Maximum shift of a host atom and outward shift of the neighbours across point defects in crystals that contain arsenic

The table below lists maximum shift of a host atom and outward shift of the neighbours for 15 point defects in crystals that contain arsenic, all calculated with r2SCAN in VASP 6.6.1.

```json
[
  {"crystal": "Al3BAs2P2", "crystal structure": "P3m1", "defect": "P-on-Al antisite (next to 4 As), cell of 32 atoms", "max. shift of a host atom (Å)": 0.057, "mean outward shift of neighbours (Å)": 0.0},
  {"crystal": "GaInAs2", "crystal structure": "R3m", "defect": "As-on-In antisite, cell of 28 atoms", "max. shift of a host atom (Å)": 0.103, "mean outward shift of neighbours (Å)": 0.0},
  {"crystal": "AlGa3In2As6", "crystal structure": "Cm", "defect": "Al-on-As antisite (site 6 of 6), cell of 24 atoms", "max. shift of a host atom (Å)": 0.111, "mean outward shift of neighbours (Å)": 0.1},
  {"crystal": "Al8As5P3", "crystal structure": "Pm", "defect": "Al-on-As antisite (site 3 of 5), cell of 32 atoms", "max. shift of a host atom (Å)": 0.129, "mean outward shift of neighbours (Å)": 0.1},
  {"crystal": "Al4Sb3As", "crystal structure": "I-42m", "defect": "Sb-on-As antisite, cell of 32 atoms", "max. shift of a host atom (Å)": 0.146, "mean outward shift of neighbours (Å)": 0.1},
  {"crystal": "BaZnAsF", "crystal structure": "P4/nmm", "defect": "As vacancy, cell of 31 atoms", "max. shift of a host atom (Å)": 0.158, "mean outward shift of neighbours (Å)": -0.2},
  {"crystal": "AlGaIn3As5", "crystal structure": "R3m", "defect": "In-on-As antisite (next to 3 Al and 1 In), cell of 30 atoms", "max. shift of a host atom (Å)": 0.176, "mean outward shift of neighbours (Å)": 0.1},
  {"crystal": "Ga2InAs3", "crystal structure": "Pm", "defect": "As-on-Ga antisite (site 1 of 4), cell of 24 atoms", "max. shift of a host atom (Å)": 0.197, "mean outward shift of neighbours (Å)": 0.1},
  {"crystal": "GaB2As3", "crystal structure": "Imm2", "defect": "As-on-Ga antisite, cell of 30 atoms", "max. shift of a host atom (Å)": 0.201, "mean outward shift of neighbours (Å)": 0.1},
  {"crystal": "AlIn4As5", "crystal structure": "R3m", "defect": "In vacancy (site 1 of 4), cell of 29 atoms", "max. shift of a host atom (Å)": 0.311, "mean outward shift of neighbours (Å)": -0.3},
  {"crystal": "Al4InAs2P3", "crystal structure": "R3m", "defect": "Al vacancy (site 1 of 4), cell of 39 atoms", "max. shift of a host atom (Å)": 0.334, "mean outward shift of neighbours (Å)": 0.0},
  {"crystal": "GaBAsP", "crystal structure": "P3m1", "defect": "P-on-B antisite, cell of 36 atoms", "max. shift of a host atom (Å)": 0.366, "mean outward shift of neighbours (Å)": 0.3},
  {"crystal": "AlIn4As3P2", "crystal structure": "R3m", "defect": "In vacancy (site 1 of 4), cell of 29 atoms", "max. shift of a host atom (Å)": 0.402, "mean outward shift of neighbours (Å)": -0.1},
  {"crystal": "In3AsPN", "crystal structure": "P3m1", "defect": "N vacancy, cell of 23 atoms", "max. shift of a host atom (Å)": 0.520, "mean outward shift of neighbours (Å)": 0.0},
  {"crystal": "GaIn3AsN3", "crystal structure": "P3m1", "defect": "Ga vacancy, cell of 31 atoms", "max. shift of a host atom (Å)": 0.626, "mean outward shift of neighbours (Å)": 0.3}
]
```

Knowing the maximum shift of a host atom here doesn't tell you much about the outward shift of the neighbours. Of all crystals in the table, the Ga vacancy in GaIn3AsN3 has the largest maximum shift of a host atom (0.626 Å) and the P-on-Al antisite in Al3BAs2P2 the smallest maximum shift of a host atom (0.057 Å).